**Crystals of space group R3m: calculated mean nearest-neighbour distance and density**

For 19 crystals of space group R3m, the mean nearest-neighbour distance and density were computed with PBE. The program used was Quantum ESPRESSO. The table summarises the results. Only the mean atomic mass is not a calculated quantity here, as it follows from the formula.

| crystal | mean atomic mass (u) | mean nearest-neighbour distance (Å) | density (g/cm³) |
|---|---|---|---|
| V3IrO6 | 44.10 | 1.76 | 3.475 |
| MgGeN2 | 31.24 | 1.89 | 4.208 |
| ZnAlInO4 | 38.74 | 1.97 | 5.561 |
| Zn4CdO5 | 45.39 | 2.01 | 5.737 |
| CoPdSO | 53.35 | 2.05 | 6.713 |
| ZnCoTeO | 66.98 | 2.10 | 6.577 |
| B2SbAs | 54.58 | 2.13 | 5.604 |
| Hf2Ti2NbC5 | 60.57 | 2.23 | 8.852 |
| Y2ScInN4 | 49.20 | 2.36 | 6.057 |
| Al3Ga4P7 | 41.19 | 2.38 | 3.279 |
| Zn5Se2S3 | 58.10 | 2.39 | 4.501 |
| AlInP2 | 50.94 | 2.43 | 3.602 |
| Be2Cd2Te3Se | 88.08 | 2.48 | 5.292 |
| Al2In2As3P | 67.42 | 2.51 | 4.365 |
| Ga2In2As3P | 78.10 | 2.52 | 5.008 |
| Hf2NiPtSn2 | 141.36 | 2.67 | 11.425 |
| KLuTeS | 93.43 | 2.95 | 5.257 |
| SrCaTeS | 71.84 | 3.04 | 3.969 |
| K2Ba3Ca3 | 76.30 | 4.10 | 2.250 |

- Of the crystals in the table, K2Ba3Ca3 has the largest mean nearest-neighbour distance, 4.10 Å, and V3IrO6 has the smallest, 1.76 Å.
- When we compare mean nearest-neighbour distance and mean atomic mass, we find that the two tend to rise together: a larger mean nearest-neighbour distance mostly goes with a higher mean atomic mass.
- The trend does not hold for Al3Ga4P7 and CoPdSO. Although the mean nearest-neighbour distance of Al3Ga4P7 is larger (2.38 Å compared with 2.05 Å), its mean atomic mass of 41.19 u is lower than the 53.35 u of CoPdSO.